Calculated Young's modulus, mean nearest-neighbour distance and maximum zone-centre phonon frequency without LO shift of crystals that contain oxygen

The table below lists the Young's modulus, mean nearest-neighbour distance and maximum zone-centre phonon frequency without LO shift of 12 crystals that contain oxygen, which I calculated with SevenNet-0+D3(BJ) in SevenNet. Unlike the other columns, the mean atomic mass was not calculated but obtained from the formula.

| crystal | Young's modulus (GPa) | mean atomic mass (u) | mean nearest-neighbour distance (Å) | max. phonon at Γ, no LO shift (cm⁻¹) |
|---|---|---|---|---|
| LiBiO3 (R-3c) | 132.52 | 53 | 1.9501 | 599.5 |
| GaTlBi2O6 (P-6m2) | 83.57 | 79 | 2.1350 | 607.9 |
| Ba2TaAlO6 (P4/mmm) | 249.58 | 58 | 2.1417 | 689.5 |
| Sr2CdTeO6 (C2/m) | 88.55 | 51 | 2.0875 | 697.8 |
| Ba3ZrSn2O9 (P-3m1) | 216.69 | 59 | 2.2564 | 752.2 |
| KScSn2O6 (Amm2) | 146.20 | 42 | 2.1007 | 753.0 |
| Sr2HfSnO6 (C2/m) | 184.29 | 57 | 2.1602 | 761.0 |
| ScTaO4 (P2_1) | 228.48 | 48 | 2.0277 | 801.7 |
| BaSr2MgGe2O8 (P-3m1) | 134.41 | 44 | 1.9435 | 804.8 |
| MgNb2O6 (P2/c) | 118.48 | 34 | 1.9042 | 898.1 |
| NaLiTa2O6 (R3) | 176.01 | 49 | 1.9875 | 917.6 |
| SiCO4 (C222_1) | 127.96 | 17 | 1.4333 | 1140.7 |

Crystals with a higher mean atomic mass tend to have a lower maximum zone-centre phonon frequency without LO shift, although the trend is not without exceptions. This does not hold for Ba3ZrSn2O9 and LiBiO3. Although the mean atomic mass of Ba3ZrSn2O9 is higher (59 u compared with 53 u), its maximum zone-centre phonon frequency without LO shift of 752.2 cm⁻¹ is higher than the 599.5 cm⁻¹ of LiBiO3. In this set, the maximum zone-centre phonon frequency without LO shift is highest for SiCO4 and lowest for LiBiO3.

I should add that these results say nothing about whether each crystal can actually be made. Some have not been made and exist only on paper.